Below are 6 crystals of space group Imm2. Their density and volume per atom were calculated with PBE. The program was VASP 6.6.1.

```
crystal     density (g/cm³)  volume per atom (Å³)
SiSn2                   4.8                 30.57
ZnCd2Se2S               5.1                 26.28
MgHg2Te3                6.2                 36.02
HfReTe2S2               7.6                 25.06
La2Pt2SiGe              9.3                 22.84
HfWSbP                 11.3                 18.90
```

Crystals with a larger volume per atom mostly have a lower density. Not every pair follows the trend. For MgHg2Te3, the volume per atom is 36.02 Å³ and the density is 6.2 g/cm³. For SiSn2, they are 30.57 Å³ and 4.8 g/cm³. So MgHg2Te3 has the larger volume per atom but the higher density. The atoms of MgHg2Te3 take up more room than those of SiSn2. Yet MgHg2Te3 has the higher density. The reason is the mean atomic mass: 134.71 u for MgHg2Te3, 88.50 u for SiSn2. The heavier atoms more than make up for the extra volume.